Calculated with PET-MAD-S 1.6 in UPET, the Debye temperature, mean nearest-neighbour distance and longitudinal speed of sound of 10 crystals of space group Cmcm are collected in the table below. The column for mean atomic mass is derived from the formula alone.

```
crystal    elastic Debye temperature (K)  mean atomic mass (u)  mean nearest-neighbour distance (Å)  longitudinal speed of sound (km/s)
WSiGe                             502.98                    95                               2.6251                               5.959
GaWB                              498.35                    88                               2.1677                               5.799
NaGaF4                            445.53                    28                               1.9535                               5.600
NbCu                              303.22                    78                               2.5974                               5.033
Cd2SnF6                           296.78                    51                               2.3669                               4.720
K4SbP2                            226.76                    49                               3.0238                               3.846
Na2AgAs                           236.33                    57                               2.7849                               3.518
Na2AgSb                           208.26                    69                               2.9414                               3.196
NaBCl4                            171.86                    29                               2.0383                               2.955
CsLaZnTe3                         123.91                   120                               2.9670                               2.343
```

Crystals with a higher Debye temperature mostly have a higher longitudinal speed of sound as well. Na2AgAs and K4SbP2 go against this tendency. The Debye temperature of Na2AgAs is higher (236.33 K against 226.76 K), but its longitudinal speed of sound is lower (3.518 km/s against 3.846 km/s). Longitudinal speed of sound ranges from 2.343 km/s for CsLaZnTe3 to 5.959 km/s for WSiGe.